Calculated shear modulus and longitudinal speed of sound of crystals of space group Pmn2_1

For 8 crystals of space group Pmn2_1 we collect here the shear modulus and longitudinal speed of sound, obtained from calculations with PET-OMat-S in UPET.

| crystal | shear modulus (GPa) | longitudinal speed of sound (km/s) |
|---|---|---|
| ScNbSi2 | 85.7 | 7.176 |
| Li2MnAlO4 | 42.5 | 6.683 |
| TiWO5 | 60.4 | 6.602 |
| Ga2AsP | 43.4 | 5.213 |
| AuRuGe2 | 48.7 | 4.194 |
| NiCuAgSn | 20.5 | 3.824 |
| In2SbAs | 22.0 | 3.651 |
| Pd2GePb | 27.0 | 3.493 |

In this set, no crystal exceeds ScNbSi2 in longitudinal speed of sound (7.176 km/s), and none falls below Pd2GePb (3.493 km/s). There is a general tendency for the longitudinal speed of sound to be higher where the shear modulus is higher.

Compare AuRuGe2 with Li2MnAlO4. Although AuRuGe2 has the higher shear modulus (48.7 GPa versus 42.5 GPa), its longitudinal speed of sound of 4.194 km/s is lower than that of Li2MnAlO4, which is 6.683 km/s. Likewise, Pd2GePb and NiCuAgSn do not follow the general pattern: the shear modulus is higher for Pd2GePb (27.0 GPa) than for NiCuAgSn (20.5 GPa), while the longitudinal speed of sound is lower for Pd2GePb (3.493 km/s) than for NiCuAgSn (3.824 km/s).